We calculated the density of states near the Fermi level and mean nearest-neighbour distance of 14 crystals of space group Amm2 that contain aluminium. The method was PBE, and the program was VASP. The results are in the table. Unlike the other columns, the mean atomic mass was not computed. It was derived from the formula.

| crystal | DOS within 0.2 eV of the Fermi level (states/eV per atom) | mean atomic mass (u) | mean nearest-neighbour distance (Å) |
|---|---|---|---|
| Zn3AlPt3Ge | 0.36 | 110 | 2.61 |
| Zn3AlPt3Sn | 0.30 | 116 | 2.62 |
| Zn3AlPt3Pb | 0.29 | 127 | 2.60 |
| AlB3Sb2P2 | 0.16 | 46 | 2.14 |
| AlNi | 0.50 | 43 | 2.47 |
| Ba2AlSb | 0.59 | 106 | 3.23 |
| Sc2Zr3Al3 | 0.88 | 56 | 2.99 |
| Zn3AlPt3Si | 0.28 | 105 | 2.55 |
| Y2Zr3Al3 | 0.84 | 67 | 2.96 |
| Al4NiCuPt2 | 0.29 | 78 | 2.58 |
| Lu2Zr3Al3 | 0.82 | 88 | 3.01 |
| AlB3SbP3 | 0.17 | 34 | 2.08 |
| AlGa3AsN3 | 0.10 | 44 | 2.02 |
| AlIn3BiP3 | 0.20 | 84 | 2.64 |

A higher density of states near the Fermi level generally went with a larger mean nearest-neighbour distance. This was a tendency, not a strict rule. The tendency failed for AlNi and AlIn3BiP3. AlNi had a higher density of states near the Fermi level (0.50 states/eV per atom against 0.20 states/eV per atom). But its mean nearest-neighbour distance of 2.47 Å was smaller than the 2.64 Å of AlIn3BiP3.